## Table of distance to the site's neighbours, maximum gap near the Fermi level, change in volume per atom and maximum atomic spin moment for point defects in crystals that contain tin

Below are the distance to the site's neighbours, maximum gap near the Fermi level, change in volume per atom and maximum atomic spin moment of 9 point defects in crystals that contain tin. The values come from PBEsol calculations done in the unnamed plane-wave code, not from measurement.

```
crystal,crystal structure,defect,mean distance to neighbours (Å),max. gap near the Fermi level (eV),change in volume (%),max. spin moment of an atom (μB)
Ba2TiSnO6,Amm2,"As-doped, cell of 30 atoms",2.424,0.67,5.61,0.31
ZnSi2SnO7,C2,"Sb-doped, cell of 33 atoms",1.996,1.92,3.68,0.14
SiGeSn2O8,P2,"In-doped, cell of 48 atoms",2.093,1.89,2.41,0.09
Si3SnO8,Immm,"Bi-doped, cell of 48 atoms",2.111,1.59,1.99,0.13
SiSnSe2S2,C2,10% Cl,2.579,0.90,1.58,0.14
Ge2SnO6,C2,"Bi-doped, cell of 36 atoms",2.113,1.39,1.53,0.17
ZnAg2SnS4,Pmn2_1,"As-doped, cell of 32 atoms",2.511,0.23,0.81,0.15
MgCdSn2O6,R3,"V-doped, cell of 40 atoms",1.960,1.89,-1.47,0.67
CaSnO3,R-3,25% Ga,2.030,3.17,-2.14,0.16
```

- As a rule, the distance to the site's neighbours tends to be smaller where the maximum gap near the Fermi level is larger.
- Compare CaSnO3 with 25% Ga and V-doped MgCdSn2O6: CaSnO3 with 25% Ga has a larger maximum gap near the Fermi level, 3.17 eV against 1.89 eV, and still its distance to the site's neighbours of 2.030 Å is larger than the 1.960 Å of V-doped MgCdSn2O6.
- Of all entries, CaSnO3 with 25% Ga has the largest maximum gap near the Fermi level (3.17 eV), while As-doped ZnAg2SnS4 has the smallest (0.23 eV).